Using GPAW 26.7.0 at the PBE+D3(BJ) level, I obtained the effective electron mass and mean nearest-neighbour distance for 9 sheets that contain indium, as tabulated below.

| crystal | form | electron mass (mₑ) | mean nearest-neighbour distance (Å) |
|---|---|---|---|
| GaInTe2 | 3 layers | 0.27 | 2.690 |
| InS | single layer | 0.25 | 2.531 |
| GaInS2 | 2 layers | 0.21 | 2.446 |
| GaIn3Se3S | single layer | 0.19 | 2.545 |
| In2SeS | 2 layers | 0.19 | 2.593 |
| GaInSeS | 3 layers | 0.17 | 2.513 |
| GaIn3Te2Se2 | 2 layers | 0.16 | 2.651 |
| Ga5InSe4S2 | 2 layers | 0.16 | 2.432 |
| GaInTeSe | 3 layers | 0.15 | 2.637 |

The effective electron mass does not follow the mean nearest-neighbour distance in any clear way here. The 6 crystals that contain selenium have a mean effective electron mass of 0.17 mₑ, against 0.24 mₑ for the rest.